## Electron affinity and minimum direct gap computed for films that contain tellurium

Calculations with PBEsol in VASP yielded the electron affinity and minimum direct gap of 12 films that contain tellurium, which are listed below.

```
crystal           crystal structure                     film  electron affinity (eV)  minimum direct gap (eV)
CdHg2Te2Se(010)                   –  14 Å, Se at the surface                   4.838                    0.362
GeSn4Te5(100)                    I4                   14.7 Å                   3.886                    0.454
Pb2TeS(010)                       –    8 Å, S at the surface                   4.265                    0.636
Ge5Te3S2(010)                    Cm                    8.0 Å                   4.103                    0.800
PbTe(001)                 rock salt                   19.3 Å                   3.724                    0.919
SiTe2(110)                    I-42d                   11.1 Å                   4.500                    0.974
ZnCdTeSe(110)                     –   9 Å, Se at the surface                   4.214                    1.256
CdPbTeS(11-20)                  R3m                    8.4 Å                   3.714                    1.473
Zn4CdTeSe4(010)                Imm2                    4.1 Å                   3.465                    1.538
Mg3HgTe3S(11-20)               P3m1                    8.9 Å                   3.792                    1.696
Zn5TeSe2S2(010)                Imm2                    4.0 Å                   3.326                    1.881
Mg2TeS(11-20)                  P3m1                    8.6 Å                   3.303                    2.508
```

The minimum direct gap tends to be smaller where the electron affinity is larger, although the trend is not strict. One departure from the trend involves SiTe2(110) and GeSn4Te5(100): SiTe2(110) has the larger electron affinity of the two (4.500 eV versus 3.886 eV) but the larger minimum direct gap (0.974 eV versus 0.454 eV). The mean minimum direct gap is 1.499 eV for the 6 crystals that contain sulfur and 0.917 eV for the rest of the set.